### Results for selenium vacancies: outward shift of the neighbours, maximum shift of a host atom and gap between filled and empty levels

In VASP, we ran rev-vdW-DF2 calculations on 11 selenium vacancies. The table holds the resulting outward shift of the neighbours, maximum shift of a host atom and gap between filled and empty levels.

| crystal | crystal structure | defect | mean outward shift of neighbours (Å) | max. shift of a host atom (Å) | gap between filled and empty levels (eV) |
|---|---|---|---|---|---|
| BiSbTe2Se | R3m | Se vacancy (6-fold site), cell of 29 atoms | −0.13 | 0.28 | 0.26 |
| GaInSe2 | P3m1 | Se vacancy (site 2 of 4), cell of 31 atoms | −0.26 | 0.27 | 0.38 |
| BiSb3Te3Se3 | R3m | Se vacancy (next to 3 Sb), cell of 29 atoms | −0.09 | 0.11 | 0.28 |
| Mo2Te2SeS | P3m1 | Se vacancy (site 1 of 2), cell of 35 atoms | 0.05 | 0.11 | 0.00 |
| WSe2 | P6_3/mmc | Se vacancy, cell of 23 atoms | −0.08 | 0.10 | 0.56 |
| W2SeS3 | P3m1 | Se vacancy, cell of 23 atoms | −0.07 | 0.08 | 0.49 |
| W2TeSe3 | P3m1 | Se vacancy (site 3 of 6), cell of 35 atoms | −0.07 | 0.08 | 0.14 |
| W2Mo2Te3Se5 | P3m1 | Se vacancy (site 4 of 5), cell of 35 atoms | −0.06 | 0.06 | 0.00 |
| Mo2TeSe3 | P3m1 | Se vacancy (site 1 of 3), cell of 23 atoms | −0.04 | 0.04 | 0.03 |
| MoTeSe | P-6m2 | Se vacancy, cell of 23 atoms | −0.02 | 0.04 | 0.04 |
| WMoTe2Se2 | P-6m2 | Se vacancy, −0.75% biaxial strain in the (0001) plane, cell of 23 atoms | −0.04 | 0.04 | 0.02 |

Among the crystals in the table, 8 contain tellurium. Their mean gap between filled and empty levels is 0.10 eV, compared with 0.48 eV for all others. In most cases, the crystals whose gap between filled and empty levels is larger are those whose outward shift of the neighbours is smaller. The Se vacancy in W2SeS3 and the Se vacancy in BiSbTe2Se go against this tendency. The gap between filled and empty levels is 0.49 eV for the Se vacancy in W2SeS3 and 0.26 eV for the Se vacancy in BiSbTe2Se, so it is larger for the Se vacancy in W2SeS3, but the outward shift of the neighbours of the Se vacancy in W2SeS3 is larger: −0.07 Å compared with −0.13 Å.